Below are minimum optical phonon frequency, Debye temperature and shear modulus for 12 crystals that contain manganese. The values come from PET-OMat-S calculations run in UPET. Unlike the other columns, the mean atomic mass needs no calculation. The formula fixes it.

| crystal | structure | min. optical phonon at Γ (cm⁻¹) | mean atomic mass (u) | elastic Debye temperature (K) | shear modulus (GPa) |
|---|---|---|---|---|---|
| Li2V3MnO8 | R3m | -702.23 | 25 | 449 | 34 |
| MnFe3B2 | Fmm2 | 132.48 | 41 | 646 | 126 |
| Sr2MnO3 | C2/c | 58.77 | 46 | 343 | 32 |
| MnMoH | P3m1 | 152.51 | 51 | 432 | 66 |
| V3Mn | Cmmm | 128.22 | 52 | 408 | 55 |
| Mn4Co2SiGe | P-4m2 | 148.82 | 55 | 526 | 101 |
| MnFe3 | P2/m | 158.29 | 56 | 464 | 81 |
| Mn4Fe5Pt | P4/mmm | 64.46 | 69 | 362 | 59 |
| Mn2CoNi4Pt | Pmm2 | 118.76 | 75 | 424 | 89 |
| Mn2Co5Pt | P4/mmm | 79.71 | 75 | 481 | 119 |
| MnFe3Pd4 | I4/mmm | 63.55 | 81 | 347 | 60 |
| MnFeNi4Pt2 | Pmm2 | 97.98 | 92 | 391 | 91 |

The table shows a tendency: a higher shear modulus goes mostly with a higher Debye temperature. MnFeNi4Pt2 and Li2V3MnO8 go against this. MnFeNi4Pt2 has the higher shear modulus (91 GPa against 34 GPa), yet its Debye temperature is lower: 391 K against 449 K. The Debye temperature ranges from 343 K for Sr2MnO3 to 646 K for MnFe3B2. Negative entries in the table are imaginary phonon frequencies. A structure with such a mode is not stable in this form.